## Results for crystals that contain carbon: density and mean nearest-neighbour distance

The table lists the density and mean nearest-neighbour distance of 6 crystals that contain carbon, which we calculate with PBEsol in VASP. Unlike the other columns, the mean atomic mass results from the formula alone.

<table>
<tr><th>crystal</th><th>density (g/cm³)</th><th>mean atomic mass (u)</th><th>mean nearest-neighbour distance (Å)</th></tr>
<tr><td>ScCo3C (Pm-3m)</td><td>7.30</td><td>46.75</td><td>2.0362</td></tr>
<tr><td>ZrTi2WC4 (R-3m)</td><td>8.16</td><td>52.36</td><td>2.1822</td></tr>
<tr><td>Hf2TaC2N (P-3m1)</td><td>13.87</td><td>95.99</td><td>2.2477</td></tr>
<tr><td>Nb6Si2CO3 (C2)</td><td>7.32</td><td>56.13</td><td>2.2633</td></tr>
<tr><td>Sc2CN (P4/mmm)</td><td>4.08</td><td>28.98</td><td>2.2753</td></tr>
<tr><td>ZrHfCN (C2/m)</td><td>10.19</td><td>73.93</td><td>2.2778</td></tr>
</table>

Crystals with a higher mean atomic mass mostly have a higher density as well. A case that does not fit is the comparison of Nb6Si2CO3 (mean atomic mass 56.13 u, density 7.32 g/cm³) with ZrTi2WC4 (mean atomic mass 52.36 u, density 8.16 g/cm³), where the higher mean atomic mass is accompanied by a lower density. The crystal Nb6Si2CO3 is less dense than ZrTi2WC4 even though its atoms are heavier. The reason is that they take up more room, 12.7 Å³ per atom against 10.7 Å³, and density is the mean atomic mass divided by the volume per atom.